All band gap, longitudinal speed of sound and shear modulus values for the 7 crystals that contain phosphorus below were calculated in VASP 6.6.1 at the PBE level.

| crystal | band gap (eV) | longitudinal speed of sound (km/s) | shear modulus (GPa) |
|---|---|---|---|
| Ga3SbAsP (Cm) | 0.000 | 4.72 | 38.60 |
| Sc2PBr3 (P4/mmm) | 0.000 | 4.98 | 31.76 |
| Al2Ga2SbAs2P (Amm2) | 0.272 | 5.16 | 38.03 |
| Zr4Co4Sb3P (P-43m) | 1.036 | 5.65 | 77.47 |
| ScP (rock salt) | 0.000 | 7.38 | 63.46 |
| B3P2N (P3m1) | 0.536 | 11.22 | 144.62 |
| B2PN (P3m1) | 0.440 | 12.15 | 185.41 |

The shear modulus and the band gap tend to rise together: where the shear modulus is higher, the band gap is mostly larger too. The tendency does not hold for every pair. ScP has the higher shear modulus (63.46 GPa against 38.03 GPa for Al2Ga2SbAs2P), yet its band gap of 0.000 eV is smaller than that of Al2Ga2SbAs2P, at 0.272 eV. The band gaps obtained with PBE are, as a rule, smaller than those found by measurement.